# Computed densities of states near the Fermi level in crystals that contain tungsten

The densities of states near the Fermi level shown below were computed for 10 crystals that contain tungsten using LDA in GPAW. The geometries were taken from an earlier relaxation with rVV10. Note that the mean atomic mass is determined by the composition, not by the calculations.

```
crystal           DOS within 0.2 eV of the Fermi level (states/eV per atom)  mean atomic mass (u)
ZrWTe2S2 (P-6m2)                                                      0.400                    99
NbWS4 (P-6m2)                                                         0.450                    67
WMoS6 (Amm2)                                                          0.346                    59
NbWSe4 (P-6m2)                                                        0.485                    99
TaWTeSe3 (P3m1)                                                       0.491                   122
HfWTe3S (P3m1)                                                        0.373                   130
NbWTe4 (Cm)                                                           0.564                   131
WSnTe4 (P3m1)                                                         0.688                   135
NbWTe4 (P-6m2)                                                        0.576                   131
WSnSe4 (P3m1)                                                         0.314                   103
```

In most cases, a crystal with a higher mean atomic mass than another also has a higher density of states near the Fermi level. Not every pair follows this pattern. Although HfWTe3S has a higher mean atomic mass than NbWSe4, 130 u versus 99 u, its density of states near the Fermi level of 0.373 states/eV per atom is lower than that of NbWSe4, which is 0.485 states/eV per atom.

In the sequence NbWS4 0.450 states/eV per atom, NbWSe4 0.485 states/eV per atom, NbWTe4 (P-6m2) 0.576 states/eV per atom, where only one element changes down a group, each step brings an increase in density of states near the Fermi level. With mean atomic masses of 130 u and 131 u, HfWTe3S and NbWTe4 (P-6m2) are almost alike in this respect, but their densities of states near the Fermi level, 0.373 states/eV per atom and 0.576 states/eV per atom, are clearly apart. If we separate the 4 crystals that contain sulfur from the rest, their mean density of states near the Fermi level is 0.392 states/eV per atom, against 0.520 states/eV per atom for the others.